For 12 crystals of three elements the table gives density of states near the Fermi level and volume per atom, each value calculated at the PBE+D3(BJ) level with VASP 6.6.1.

| crystal | structure | DOS within 0.2 eV of the Fermi level (states/eV per atom) | volume per atom (Å³) |
|---|---|---|---|
| YInCl2 | R3m | 1.034 | 25.66 |
| NbSbS4 | P3m1 | 0.614 | 20.72 |
| CaHg2As2 | I4/mmm | 0.446 | 25.06 |
| OsI2Cl2 | Cmmm | 0.867 | 25.77 |
| TiTeS | P-3m1 | 0.574 | 22.24 |
| CuAuO4 | Amm2 | 0.629 | 11.24 |
| B3SbN4 | Imm2 | 0.215 | 13.04 |
| Sn3TeSe5 | P3m1 | 0.188 | 26.44 |
| ZnCdO2 | P4/mmm | 0.082 | 12.26 |
| GaSbBr | P-3m1 | 0.400 | 26.29 |
| PtSnSe4 | P-3m1 | 0.168 | 22.54 |
| Hg6BiP | P-6m2 | 0.483 | 23.98 |

If you try to line up the densities of states near the Fermi level against the volumes per atom, no clear pattern comes out for these crystals. Sn3TeSe5 comes out with the largest volume per atom in the table, 26.44 Å³, while CuAuO4 has the smallest, 11.24 Å³.